For 13 crystals of space group P-3m1 that contain sulfur, the band gaps were computed with the unnamed plane-wave code using HSE06. The values are collected in the table below. Geometries were taken from an earlier relaxation with rVV10. Unlike the other columns, the mean atomic mass requires no calculation, since it is fixed by the formula.

```
crystal    band gap (eV)  mean atomic mass (u)
WSn4S10             0.00                    65
Zr3Se2S4            1.22                    62
HfSn4S10            1.86                    65
Hf3TiS8             1.20                    70
Ga2CuS4             0.00                    47
MoSn4S10            0.00                    59
Ge3Se2S4            0.39                    56
Hf3MoS8             0.00                    74
ZrHf3S8             1.63                    74
WSnSe2S2            0.00                    87
Hf3SnS8             1.75                    76
TaSnSe2S2           0.00                    87
W2Se3S              1.09                   106
```

Ordering the crystals by band gap does not bring any clear order into their values of mean atomic mass. Averaged over the 5 crystals that contain hafnium, the band gap is 1.29 eV, whereas the others average 0.34 eV.